The effective electron mass and minimum direct gap of crystals of space group C2

Here are 8 crystals of space group C2, each with its effective electron mass and minimum direct gap as calculated by r2SCAN. The calculations were run in the unnamed code. The atomic positions and cell shapes come from an earlier relaxation with PBEsol, a different method from the one used for the values themselves.

```
crystal,electron mass (mₑ),minimum direct gap (eV)
SiC3O8,2.295,7.64
NaCuH2O2,1.050,2.72
KCuH2O2,0.875,2.86
LiAsP3HO10,0.853,5.01
RbCuH2O2,0.783,2.82
Sn3CO8,0.337,2.39
SiSn3O8,0.305,2.70
Zn5Te2S3,0.158,2.13
```

As a rule of thumb, the minimum direct gap follows the effective electron mass here. A crystal whose effective electron mass is larger mostly has a minimum direct gap that is larger. Compare NaCuH2O2 and LiAsP3HO10: the effective electron mass is larger for NaCuH2O2 (1.050 mₑ, against 0.853 mₑ), while the minimum direct gap is smaller (2.72 eV, against 5.01 eV).